## Films that contain gallium: electron affinity, surface energy, ionisation energy and minimum direct gap

The following table gives electron affinity, surface energy, ionisation energy and minimum direct gap for 14 films that contain gallium. The values were obtained from PBEsol calculations performed with SIESTA.

| crystal | crystal structure | film | electron affinity (eV) | surface energy (J/m²) | ionisation energy (eV) | minimum direct gap (eV) |
|---|---|---|---|---|---|---|
| GaInTl2Se4(110) | P2/m | 13.6 Å | 3.5 | 0.2 | 4.627 | 1.2 |
| GaInBiAs(11-20) | P3m1 | 4.3 Å | 3.4 | 0.4 | 4.853 | 1.5 |
| GaInSb2(11-20) | P3m1 | 8.9 Å | 3.7 | 0.4 | 4.692 | 1.2 |
| GaInSbP(11-20) | P3m1 | 4.2 Å | 3.6 | 0.5 | 5.210 | 1.7 |
| AlGaSbP(11-20) | P3m1 | 8.2 Å | 3.8 | 0.5 | 4.961 | 1.3 |
| GaInSbAs(11-20) | P3m1 | 10.7 Å | 3.9 | 0.5 | 4.746 | 0.9 |
| Ga3Sb2As(110) | Cmc2_1 | 8.3 Å | 3.6 | 0.5 | 4.822 | 1.5 |
| AlGa4SbAs4(010) | Cm | 4.1 Å | 3.6 | 0.6 | 5.136 | 1.6 |
| AlGa4As5(100) | Imm2 | 6.0 Å | 4.8 | 0.8 | 5.058 | 0.5 |
| Ga3AsP2(010) | Imm2 | 11.7 Å | 4.2 | 0.9 | 5.051 | 1.6 |
| Y2AlGaN4(010) | Cm | 3.5 Å | 1.5 | 1.1 | 3.651 | 2.1 |
| Ga2O3(0001) | R-3c | 13.5 Å | 4.2 | 1.2 | 6.923 | 2.8 |
| ScGaN2(11-20) | P3m1 | 5.0 Å | 2.6 | 1.7 | 4.224 | 1.7 |
| Sc3GaIn2N6(010) | C2/m | 9.6 Å | 3.2 | 2.1 | 3.931 | 0.7 |

- Of all entries, the electron affinity is largest for AlGa4As5(100), at 4.8 eV, and smallest for Y2AlGaN4(010), at 1.5 eV.
- The table shows a tendency for electron affinity and ionisation energy to increase together: where the electron affinity is larger, the ionisation energy is mostly higher.
- The tendency does not hold for GaInSbAs(11-20) and GaInSbP(11-20). Although GaInSbAs(11-20) has a larger electron affinity (3.9 eV, against 3.6 eV for GaInSbP(11-20)), its ionisation energy of 4.746 eV is lower than the 5.210 eV of GaInSbP(11-20).
- GaInSb2(11-20) and GaInBiAs(11-20) also do not follow the trend. The electron affinity is larger for GaInSb2(11-20) (3.7 eV) than for GaInBiAs(11-20) (3.4 eV), while the ionisation energy of GaInSb2(11-20) (4.692 eV) is lower than that of GaInBiAs(11-20) (4.853 eV).
- Of the crystals listed, 3 contain nitrogen. Their mean electron affinity is 2.4 eV, while that of the others is 3.8 eV.